Density and volume per atom of crystals that contain nickel

VASP 6.6.1 calculations with PBEsol provided the density and volume per atom of the 7 crystals that contain nickel in the table. The mean atomic mass is determined by the formula and requires no calculation.

```
crystal	structure	mean atomic mass (u)	density (g/cm³)	volume per atom (Å³)
CoNiSi4	I4_1/amd	38.33	5.0	12.6
NiIr3Si8	Pm-3m	71.67	8.1	14.7
NiAuSn8	C222	120.53	8.5	23.5
AlNiCuMo	Pmmm	61.29	7.9	12.8
Fe3NiSi	P2_13	50.86	7.8	10.9
Fe2Ni2AsP	R-3m	55.83	7.6	12.1
In2Ni2Ag	P3m1	90.98	9.1	16.6
```

Crystals with a higher mean atomic mass generally have a larger volume per atom as well. Contrary to this tendency, the volume per atom of Fe3NiSi (10.9 Å³) is smaller than that of CoNiSi4 (12.6 Å³), even though the mean atomic mass of Fe3NiSi (50.86 u) is higher than that of CoNiSi4 (38.33 u). The volume per atom ranges from 10.9 Å³ for Fe3NiSi to 23.5 Å³ for NiAuSn8.